The maximum atomic spin moments of 15 crystals that contain nickel were calculated with LDA, using FLEUR, and are collected in the table. All structures were first relaxed using PBEsol. The mean atomic mass is not a calculated result. It follows from the formula.

| crystal | mean atomic mass (u) | max. spin moment of an atom (μB) |
|---|---|---|
| Co3Ni2Ru (Pmmm) | 66 | 1.591 |
| NiAu (R-3m) | 128 | 0.373 |
| Fe3Co2Ni2W (Cmm2) | 73 | 1.979 |
| FeCoNi2Pt4 (Pmmm) | 127 | 2.816 |
| Ni2Rh (CdI2 type) | 73 | 0.581 |
| HfCoNiSi2 (I-4m2) | 70 | 0.000 |
| Fe3CoNiPt (P4mm) | 80 | 2.716 |
| FeNi2Mo (Pmmm) | 67 | 2.013 |
| FeNi (Imma) | 57 | 2.461 |
| CoNiSi (P6_3/mmc) | 49 | 0.000 |
| MnNiSi (P6_3/mmc) | 47 | 1.899 |
| NiAs2O6 (P-31m) | 34 | 1.602 |
| Mn2CoNiSi2 (P-6m2) | 47 | 1.797 |
| MnNi3 (Cu3Au type) | 58 | 2.764 |
| Fe3Co4Ni5 (P4/mmm) | 58 | 2.740 |

In this table the mean atomic mass and the maximum atomic spin moment show no clear relation. NiAu and FeCoNi2Pt4 have nearly the same mean atomic mass (128 u and 127 u) but clearly different maximum atomic spin moments (0.373 μB and 2.816 μB). Splitting the table, the 6 crystals that contain iron average 2.454 μB in maximum atomic spin moment, while the others average 1.179 μB.